The values in this table are calculated density of states near the Fermi level and work function for 9 films that contain indium, obtained with r2SCAN+rVV10 as implemented in VASP 6.6.1. Before these calculations, all structures had been relaxed with PBEsol.

```
crystal            crystal structure                     film  DOS within 0.2 eV of the Fermi level (states/eV per atom)  work function (eV)
Al3Ga5In2Au5(110)                  –  11 Å, In at the surface                                                      0.306                4.42
InAg(100)                          –   7 Å, In at the surface                                                      0.356                4.30
In4Cu(110)                      Ccce                   11.0 Å                                                      0.361                4.22
In4Au(100)                      C2/m                    6.1 Å                                                      0.464                4.04
La5Al3In2Ge5(110)                  –   8 Å, In at the surface                                                      0.478                3.72
Y3Mg3InTl2(10-10)                  –  13 Å, In at the surface                                                      0.614                3.55
InAu2Sb(100)                    Pmmn                    4.4 Å                                                      0.644                4.45
Zr2InC(11-20)               P6_3/mmc                    6.7 Å                                                      0.706                3.30
Ti3In(0001)                        –   7 Å, In at the surface                                                      2.042                4.31
```

Here the density of states near the Fermi level shows no consistent relation to the work function. The highest density of states near the Fermi level in the table belongs to Ti3In(0001), at 2.042 states/eV per atom, and the lowest to Al3Ga5In2Au5(110), at 0.306 states/eV per atom. InAg(100) and Ti3In(0001) have nearly the same work function, 4.30 eV and 4.31 eV, but clearly different densities of states near the Fermi level, 0.356 states/eV per atom and 2.042 states/eV per atom.